Calculations with PBE+D3, carried out in CP2K 2026.2, yielded the mean nearest-neighbour distance and minimum direct gap of the 16 crystals that contain boron shown in the table. Unlike the other columns, the mean atomic mass is derived directly from the formula rather than calculated.

| crystal | structure | mean nearest-neighbour distance (Å) | minimum direct gap (eV) | mean atomic mass (u) |
|---|---|---|---|---|
| GaInBP3 | P3m1 | 2.21 | 0.18 | 48.0 |
| AlBAs2 | P3m1 | 2.22 | 0.27 | 46.9 |
| In2BP3 | I-4m2 | 2.32 | 0.32 | 55.6 |
| AlBAsN | P-6m2 | 1.88 | 0.85 | 31.7 |
| Ga2BP3 | P3m1 | 2.17 | 0.89 | 40.5 |
| Ba2HgB2O6 | R-3m | 1.75 | 1.42 | 53.9 |
| AlBP2 | R3m | 2.08 | 1.56 | 24.9 |
| AlB2AsP2 | P3m1 | 2.03 | 1.59 | 30.9 |
| BP | R-3m | 1.86 | 2.48 | 20.9 |
| BP | wurtzite | 1.95 | 2.79 | 20.9 |
| BSb | zinc blende | 2.28 | 2.84 | 66.3 |
| InB6N7 | Fmm2 | 1.49 | 3.52 | 19.8 |
| AlBN2 | R3m | 1.65 | 4.01 | 16.5 |
| BAsO4 | I-4 | 1.53 | 4.82 | 25.0 |
| BPO4 | P3_121 | 1.49 | 7.25 | 17.6 |
| BN | wurtzite | 1.56 | 8.24 | 12.4 |

A general tendency is observed for the mean nearest-neighbour distance to fall as the minimum direct gap rises. An exception is formed by BSb and AlBAsN: BSb has the larger minimum direct gap (2.84 eV against 0.85 eV), yet its mean nearest-neighbour distance is larger (2.28 Å against 1.88 Å).